Distance to the site's neighbours and substitution energy of tantalum-doped crystals

For each of 12 tantalum-doped crystals the table gives distance to the site's neighbours and substitution energy from r2SCAN+SOC calculations run in the unnamed code.

| crystal | crystal structure | defect | mean distance to neighbours (Å) | substitution energy (eV) |
|---|---|---|---|---|
| TiCr2 | cubic Laves | Ta-doped, cell of 24 atoms | 2.870 | −0.274 |
| LuH2 | fluorite | Ta-doped, cell of 24 atoms | 1.978 | 2.088 |
| Cu2ZnSnS4 | I-4 | Ta-doped, cell of 40 atoms | 2.316 | 1.733 |
| SnO2 | Pa-3 | Ta-doped, cell of 24 atoms | 2.018 | −2.810 |
| NbIr | P4/mmm | Ta-doped, cell of 32 atoms | 2.826 | −0.176 |
| Nb3In | Pm-3n | Ta-doped, cell of 32 atoms | 3.078 | 0.091 |
| Hf4Co7Ge6 | Im-3m | Ta-doped, cell of 34 atoms | 2.742 | 1.418 |
| Sc | fcc | Ta-doped, cell of 27 atoms | 3.156 | 0.396 |
| LiZrAlPd | F-43m | Ta-doped, cell of 32 atoms | 2.684 | 1.820 |
| WMoO6 | P4cc | Ta-doped, cell of 32 atoms | 1.921 | −1.191 |
| VB2 | P6/mmm | Ta-doped, cell of 24 atoms | 2.342 | 0.501 |
| BaSi2 | CdI2 type | Ta-doped, cell of 27 atoms | 2.769 | 3.193 |

The distance to the site's neighbours ranges from 1.921 Å for Ta-doped WMoO6 to 3.156 Å for Ta-doped Sc. No pattern connecting distance to the site's neighbours and substitution energy emerges from this table.

The defects are neutral, and their energies are for atoms exchanged with the pure elements.